Calculated volume per atom and density for 13 crystals of three elements are tabulated here. Method: PBE, program: the unnamed code. The mean atomic mass follows directly from the formula and is not a calculated value.

| crystal | volume per atom (Å³) | density (g/cm³) | mean atomic mass (u) |
|---|---|---|---|
| PdPtRu3 (cubic perovskite) | 20.29 | 9.900 | 121 |
| Pt2IrSi4 (P-6m2) | 16.86 | 9.776 | 99 |
| PtWS4 (P4/mmm) | 17.03 | 8.242 | 85 |
| InBiSe2 (P4/mmm) | 26.20 | 7.633 | 120 |
| SnPb3Se4 (Pm-3m) | 29.53 | 7.424 | 132 |
| TaAl2O4 (P4/mmm) | 10.77 | 6.587 | 43 |
| In3SbAs2 (P2) | 25.91 | 6.581 | 103 |
| Ga4AsN3 (P-4m2) | 14.22 | 5.776 | 49 |
| NbInS4 (P6/mmm) | 17.85 | 5.210 | 56 |
| CdCu3O4 (P-43m) | 16.29 | 4.677 | 46 |
| Al2BSe (P-3m1) | 15.35 | 3.888 | 36 |
| GaInP2 (Immm) | 26.66 | 3.839 | 62 |
| MgSi3N2 (R-3m) | 13.55 | 2.790 | 23 |

The volume per atom is largest for SnPb3Se4 and smallest for TaAl2O4, at 29.53 Å³ and 10.77 Å³. As a rule, though not without exceptions, a crystal with a higher mean atomic mass also has a larger volume per atom. The comparison between PdPtRu3 and GaInP2 breaks the pattern. The mean atomic mass is 121 u for PdPtRu3 and 62 u for GaInP2, but the volume per atom of PdPtRu3, 20.29 Å³, is smaller than the 26.66 Å³ found for GaInP2. Averaged over the 4 crystals that contain indium, the volume per atom is 24.16 Å³, against 17.10 Å³ for the remaining ones.

Densities here are likely slightly low, since PBE usually overestimates volumes a little.